## Calculated lattice parameter a, density and lattice parameter b for crystals of space group C2

For 7 crystals of space group C2 I have put together the lattice parameter a, density and lattice parameter b below. None of these numbers are measured. They come from vdW-DF3-opt2 calculations run in Quantum ESPRESSO 7.5. Unlike the other columns, the mean atomic mass is simply worked out from the formula and is not a computed result.

```
crystal         a (Å)  mean atomic mass (u)  density (g/cm³)  b (Å)
Li2Ga2TeO3     8.8948                  41.1            3.959  5.196
Cu3Au2Sn       9.0372                 117.2           12.618  4.618
ZnAu2SiSe2S2  13.2027                  88.7            6.652  5.073
ZnCu2SiSe2S2  11.9942                  55.3            4.717  5.371
Li2Ga2TeS3    11.9622                  47.1            3.551  5.658
Li2Ga2TeSe3   12.5084                  64.7            4.360  5.895
ZnAg2SiSe2S2  13.3398                  66.4            4.950  5.376
```

Of the crystals in the table, Li2Ga2TeSe3 has the largest lattice parameter b (5.895 Å) and Cu3Au2Sn the smallest lattice parameter b (4.618 Å). On the whole, the density goes down as the lattice parameter b goes up: where the lattice parameter b is larger, the density is mostly lower.

The tendency does not hold for ZnAg2SiSe2S2 and Li2Ga2TeO3. Although ZnAg2SiSe2S2 has a larger lattice parameter b (5.376 Å against 5.196 Å), its density (4.950 g/cm³) is higher than that of Li2Ga2TeO3 (3.959 g/cm³). Among the 3 crystals that contain tellurium, the lattice parameter b averages 5.583 Å, while the other crystals average 5.110 Å. Take ZnCu2SiSe2S2 5.371 Å, ZnAg2SiSe2S2 5.376 Å, ZnAu2SiSe2S2 5.073 Å. Only one element is replaced each time, by the next one down the same group, yet the lattice parameter b goes up at some steps and down at others.